**Results for crystals that contain magnesium: density, volume per atom and minimum direct gap**

The following table holds the density, volume per atom and minimum direct gap of 8 crystals that contain magnesium. Each value was obtained from an r2SCAN+D4 calculation in the unnamed code.

```
crystal             density (g/cm³)  volume per atom (Å³)  minimum direct gap (eV)
MgF2 (rutile)                   3.2                  10.8                     8.12
Mg2SiO4 (spinel)                3.6                   9.3                     6.04
Mg3ZnO4 (Cmmm)                  4.5                   9.3                     4.30
Mg5ZnS6 (R3)                    2.4                  21.9                     3.88
Mg5ZnO6 (R3)                    3.3                  11.7                     3.55
Mg2Zn3SeS4 (I-4m2)              3.5                  21.2                     3.01
MgCdS2 (P3m1)                   3.5                  23.8                     2.53
MgCd5Te4Se2 (P3m1)              5.4                  32.4                     0.93
```

For the 3 crystals that contain oxygen, the mean volume per atom is 10.1 Å³. It is 22.0 Å³ for all other crystals. As a rule, a larger minimum direct gap goes with a smaller volume per atom, though the rule need not hold for every pair. MgF2 and Mg3ZnO4 form an exception. The minimum direct gap of MgF2 (8.12 eV) is larger than that of Mg3ZnO4 (4.30 eV). Even so, the volume per atom of MgF2 (10.8 Å³) is larger than that of Mg3ZnO4 (9.3 Å³).